The table below gives the calculated band gaps of 7 crystals of two elements, obtained with HSE12s in VASP. The crystal structures had been relaxed beforehand with r2SCAN+D3(BJ). Note on the columns: the mean atomic mass is taken from the formula, not calculated.

```
crystal  structure  mean atomic mass (u)  band gap (eV)
SiS2          Ibam                  30.7            3.9
SiSe2         Ibam                  62.0            2.6
In2Se3       P-3m1                  93.3            0.6
InSe         P-6m2                  96.9            1.2
GaTe     NiAs type                  98.7            0.0
GaTe          C2/m                  98.7            1.7
NbTe2    CdI2 type                 116.0            0.0
```

Of the crystals listed, 3 contain tellurium. Their mean band gap is 0.6 eV, compared with 2.1 eV for the rest. In most cases a crystal with a higher mean atomic mass has a smaller band gap. Compare GaTe (C2/m) and In2Se3: 98.7 u against 93.3 u for the mean atomic mass, but 1.7 eV against 0.6 eV for the band gap, so the band gap of GaTe (C2/m) is larger despite its higher mean atomic mass.